Each of the 7 crystals of space group Pmmm in the table was calculated with PET-OMat-S using UPET, and the columns give their Poisson's ratio and longitudinal speed of sound.

```
crystal       Poisson's ratio  longitudinal speed of sound (km/s)
MnCo3                  0.0878                                 5.4
Li5MoAsPN              0.2136                                 6.5
Fe2Ni5Pt               0.2712                                 5.3
CoPdPtRu               0.2957                                 4.9
Cs2SnPbI3Cl3           0.3128                                 2.6
FePd3                  0.3196                                 4.4
LiLaPbP2               0.3553                                 3.6
```

There is a general tendency in the table for the longitudinal speed of sound to be lower when the Poisson's ratio is higher. Li5MoAsPN and MnCo3 go against this trend. Li5MoAsPN has the higher Poisson's ratio of the two (0.2136 against 0.0878), yet its longitudinal speed of sound, 6.5 km/s, is higher than that of MnCo3, 5.4 km/s. The longitudinal speed of sound ranges from 2.6 km/s for Cs2SnPbI3Cl3 to 6.5 km/s for Li5MoAsPN.